# Mean nearest-neighbour distance and surface energy of films with (001) faces that contain silicon

The table summarizes the mean nearest-neighbour distance and surface energy computed for 11 films with (001) faces that contain silicon, using the MACE-MPA-0 method as implemented in MACE.

```
crystal        crystal structure    film  mean nearest-neighbour distance (Å)  surface energy (J/m²)
CaSi(001)                   Cmcm   7.7 Å                               2.7242                   0.83
CoPdSi2(001)                P2_1   4.7 Å                               2.3769                   1.08
NiSi(001)                  P2_13  13.4 Å                               2.3344                   1.24
CoNiSi2(001)                P2_1   8.8 Å                               2.3209                   1.46
NiPdSi2(001)              P2_1/m  17.5 Å                               2.3301                   1.56
CoSi(001)                  P2_13   4.4 Å                               2.2726                   1.86
TiCr2Si6(001)               C222  12.7 Å                               2.4684                   1.92
FeSi(001)                  P2_13  11.1 Å                               2.2915                   2.09
TiSi(001)                   Pnma  14.9 Å                               2.4561                   2.36
TiNiSi(001)                 Pnma  14.1 Å                               2.3920                   2.47
TiCoSi(001)                 Pnma  10.3 Å                               2.3659                   2.77
```

- With 2.77 J/m², the surface energy of TiCoSi(001) is the highest in the set. The lowest surface energy, 0.83 J/m², is calculated for CaSi(001).
- Within this table, the mean nearest-neighbour distance shows no systematic dependence on the surface energy.
- For the 4 crystals that contain titanium, the surface energy averages 2.38 J/m², against 1.45 J/m² for all other entries.